The table below holds the mean nearest-neighbour distance, surface energy and work function for 18 films that contain thorium. All values are computed with PBEsol in the unnamed plane-wave code.

```json
[
  {"crystal": "Th3Na(111)", "crystal structure": "Cu3Au type", "film": "14.3 Å", "mean nearest-neighbour distance (Å)": 3.385, "surface energy (J/m²)": 0.929, "work function (eV)": 3.537},
  {"crystal": "ThBiSe(001)", "crystal structure": "P4/nmm", "film": "8.7 Å", "mean nearest-neighbour distance (Å)": 3.113, "surface energy (J/m²)": 0.709, "work function (eV)": 3.284},
  {"crystal": "ThSb(001)", "crystal structure": "rock salt", "film": "15.7 Å", "mean nearest-neighbour distance (Å)": 3.098, "surface energy (J/m²)": 0.717, "work function (eV)": 3.529},
  {"crystal": "Th2Ag(101)", "crystal structure": "I4/mcm", "film": "9.1 Å", "mean nearest-neighbour distance (Å)": 3.038, "surface energy (J/m²)": 1.374, "work function (eV)": 3.417},
  {"crystal": "ThCd2(11-20)", "crystal structure": "P6/mmm", "film": "15.1 Å", "mean nearest-neighbour distance (Å)": 3.031, "surface energy (J/m²)": 1.128, "work function (eV)": 4.003},
  {"crystal": "Th2Al(101)", "crystal structure": "I4/mcm", "film": "11.2 Å", "mean nearest-neighbour distance (Å)": 3.029, "surface energy (J/m²)": 1.418, "work function (eV)": 3.309},
  {"crystal": "ThSb2(100)", "crystal structure": "P4/nmm", "film": "4.4 Å", "mean nearest-neighbour distance (Å)": 2.991, "surface energy (J/m²)": 0.973, "work function (eV)": 4.884},
  {"crystal": "ThAg2(11-20)", "crystal structure": "P6/mmm", "film": "9.6 Å", "mean nearest-neighbour distance (Å)": 2.903, "surface energy (J/m²)": 1.494, "work function (eV)": 3.863},
  {"crystal": "ThPdSn(110)", "crystal structure": "half-Heusler", "film": "7.1 Å", "mean nearest-neighbour distance (Å)": 2.810, "surface energy (J/m²)": 1.479, "work function (eV)": 3.570},
  {"crystal": "ThGaRh(10-10)", "crystal structure": "P-62m", "film": "6.1 Å", "mean nearest-neighbour distance (Å)": 2.674, "surface energy (J/m²)": 1.628, "work function (eV)": 2.915},
  {"crystal": "ThSi2(110)", "crystal structure": "I4_1/amd", "film": "7.2 Å", "mean nearest-neighbour distance (Å)": 2.606, "surface energy (J/m²)": 1.149, "work function (eV)": 3.807},
  {"crystal": "ThRh2(10-10)", "crystal structure": "P6_3/mmc", "film": "4.0 Å", "mean nearest-neighbour distance (Å)": 2.603, "surface energy (J/m²)": 1.687, "work function (eV)": 3.391},
  {"crystal": "ThCu2Si2(100)", "crystal structure": "P4/nmm", "film": "8.2 Å", "mean nearest-neighbour distance (Å)": 2.490, "surface energy (J/m²)": 1.655, "work function (eV)": 4.120},
  {"crystal": "ThFe2Si2(100)", "crystal structure": "I4/mmm", "film": "4.0 Å", "mean nearest-neighbour distance (Å)": 2.372, "surface energy (J/m²)": 2.225, "work function (eV)": 4.240},
  {"crystal": "Th2CoN3(100)", "crystal structure": "Immm", "film": "5.3 Å", "mean nearest-neighbour distance (Å)": 2.063, "surface energy (J/m²)": 2.454, "work function (eV)": 3.696},
  {"crystal": "ThWB4(010)", "crystal structure": "Cmmm", "film": "14.4 Å", "mean nearest-neighbour distance (Å)": 2.037, "surface energy (J/m²)": 2.562, "work function (eV)": 3.146},
  {"crystal": "ThB6(311)", "crystal structure": "Pm-3m", "film": "4.9 Å", "mean nearest-neighbour distance (Å)": 1.819, "surface energy (J/m²)": 2.464, "work function (eV)": 4.271},
  {"crystal": "ThB12(001)", "crystal structure": "Fm-3m", "film": "7.6 Å", "mean nearest-neighbour distance (Å)": 1.761, "surface energy (J/m²)": 3.776, "work function (eV)": 5.020}
]
```

As a rule, the surface energy is lower where the mean nearest-neighbour distance is larger, though not in every case. This does not hold for Th2Ag(101) and ThSb2(100): Th2Ag(101) has the larger mean nearest-neighbour distance of the two, 3.038 Å against 2.991 Å, and still the higher surface energy, 1.374 J/m² against 0.973 J/m². In this table Th3Na(111) reaches the largest mean nearest-neighbour distance, 3.385 Å, while ThB12(001) has the smallest mean nearest-neighbour distance, 1.761 Å.